The elastic constant C13, transverse speed of sound and longitudinal speed of sound of crystals of space group P4/mmm that contain oxygen from calculation

This table holds calculated elastic constant C13, transverse speed of sound and longitudinal speed of sound for 17 crystals of space group P4/mmm that contain oxygen. The calculations used r2SCAN and were run in VASP 6.6.1.

| crystal | C13 (GPa) | transverse speed of sound (km/s) | longitudinal speed of sound (km/s) |
|---|---|---|---|
| CdCoO2 | 106 | 2.9 | 5.801 |
| BaZr2PbO6 | 89 | 3.6 | 6.389 |
| KHf2BiO6 | 105 | 3.3 | 5.982 |
| Sr2Ti2O5 | 75 | 4.2 | 7.215 |
| SrAuO2 | 31 | 2.4 | 4.520 |
| KLaHf2O6 | 105 | 3.6 | 6.455 |
| CaCdO2 | 79 | 3.5 | 6.273 |
| MgCdO2 | 108 | 3.5 | 6.533 |
| SrCaO2 | 52 | 4.0 | 6.796 |
| Ti2Pb2O5 | 66 | 2.7 | 4.948 |
| Sr6SiGeO2 | 22 | 3.1 | 5.038 |
| KLaTi2O6 | 127 | 4.7 | 8.151 |
| KLaSn2O6 | 101 | 3.9 | 6.836 |
| Sr2InSbO6 | 72 | 3.5 | 6.385 |
| SrCuO2 | 48 | 3.5 | 6.187 |
| Ba2TaAlO6 | 111 | 4.0 | 6.658 |
| SrAgO2 | 29 | 2.9 | 5.280 |

Crystals with a higher transverse speed of sound mostly have a higher longitudinal speed of sound as well. BaZr2PbO6 does not follow this: its transverse speed of sound is higher than that of MgCdO2 (3.6 km/s against 3.5 km/s), yet its longitudinal speed of sound is lower (6.389 km/s against 6.533 km/s). The highest longitudinal speed of sound in the table belongs to KLaTi2O6 (8.151 km/s), the lowest to SrAuO2 (4.520 km/s). Averaged over the 3 crystals that contain lanthanum, the longitudinal speed of sound is 7.147 km/s. For the rest it is 6.000 km/s. Along SrCuO2 6.187 km/s, SrAgO2 5.280 km/s, SrAuO2 4.520 km/s, where one element moves down its group, the longitudinal speed of sound falls step by step.